# A table of maximum zone-centre phonon frequency without LO shift and band gap for crystals of space group P-4m2 that contain arsenic

The table below lists the maximum zone-centre phonon frequency without LO shift and band gap of 13 crystals of space group P-4m2 that contain arsenic, calculated with PBEsol in VASP. The formula alone determines the mean atomic mass, so that column is not a result of the calculations.

| crystal | max. phonon at Γ, no LO shift (cm⁻¹) | mean atomic mass (u) | band gap (eV) |
|---|---|---|---|
| Ga2AsN | 453.9 | 57.09 | 0.000 |
| Al3CuAs2S2 | 431.4 | 44.81 | 1.144 |
| Al3CuAs2Se2 | 393.3 | 56.53 | 0.927 |
| Al3AgAs2Se2 | 392.0 | 62.08 | 1.001 |
| Al3AuAs2Se2 | 383.7 | 73.21 | 0.445 |
| Al3CuAs2Te2 | 369.7 | 68.69 | 0.752 |
| Al2Ga2Sb3As | 344.6 | 79.20 | 0.441 |
| In6SbAs2P3 | 305.6 | 87.79 | 0.000 |
| Sc3AgAs2Se2 | 280.4 | 68.82 | 1.006 |
| GaIn5As6 | 238.7 | 91.11 | 0.000 |
| Ga2SbAs | 235.0 | 84.03 | 0.000 |
| YGaAs2 | 224.3 | 77.12 | 0.000 |
| CsIn2Ag2As3 | 188.6 | 100.38 | 0.000 |

In most cases a crystal with a larger band gap than another has a lower mean atomic mass. Not every pair follows this. For Al3AuAs2Se2 and Ga2AsN the band gap is 0.445 eV and 0.000 eV, and the mean atomic mass is 73.21 u and 57.09 u, so Al3AuAs2Se2 has the larger band gap but the higher mean atomic mass.